Calculated Fermi velocity, density of states near the Fermi level and lattice parameter a of crystals with the Heusler structure

We calculated the Fermi velocity, density of states near the Fermi level and lattice parameter a for 11 crystals with the Heusler structure with HISS in the unnamed code, and the results are listed below.

<table>
<tr><th>crystal</th><th>mean Fermi velocity (×10⁵ m/s)</th><th>DOS within 0.2 eV of the Fermi level (states/eV per atom)</th><th>a (Å)</th></tr>
<tr><td>TiTaW2</td><td>6.3</td><td>0.952</td><td>6.38</td></tr>
<tr><td>ZrAlNi2</td><td>4.5</td><td>0.566</td><td>6.07</td></tr>
<tr><td>Al2RhIr</td><td>6.0</td><td>0.180</td><td>5.93</td></tr>
<tr><td>TaNbW2</td><td>7.1</td><td>0.689</td><td>6.43</td></tr>
<tr><td>LiCo2Ge</td><td>8.5</td><td>0.234</td><td>5.48</td></tr>
<tr><td>Al2CuIr</td><td>10.5</td><td>0.279</td><td>5.96</td></tr>
<tr><td>TaAlNi2</td><td>5.7</td><td>0.325</td><td>5.91</td></tr>
<tr><td>VAlNi2</td><td>4.7</td><td>0.431</td><td>5.72</td></tr>
<tr><td>HfAlNi2</td><td>5.0</td><td>0.494</td><td>6.04</td></tr>
<tr><td>Al2PtIr</td><td>6.0</td><td>0.491</td><td>6.04</td></tr>
<tr><td>Al2CoIr</td><td>4.5</td><td>0.201</td><td>5.80</td></tr>
</table>

As a general tendency, the density of states near the Fermi level is higher where the lattice parameter a is larger. The trend is not followed by Al2RhIr and VAlNi2. The lattice parameter a of Al2RhIr is larger (5.93 Å, against 5.72 Å for VAlNi2), while the density of states near the Fermi level of Al2RhIr, at 0.180 states/eV per atom, is lower than the 0.431 states/eV per atom of VAlNi2.

We can split the table into two groups: 3 crystals that contain tantalum, with a mean lattice parameter a of 6.24 Å, and the rest, with a mean of 5.88 Å. The largest lattice parameter a belongs to TaNbW2 (6.43 Å), and the smallest to LiCo2Ge (5.48 Å).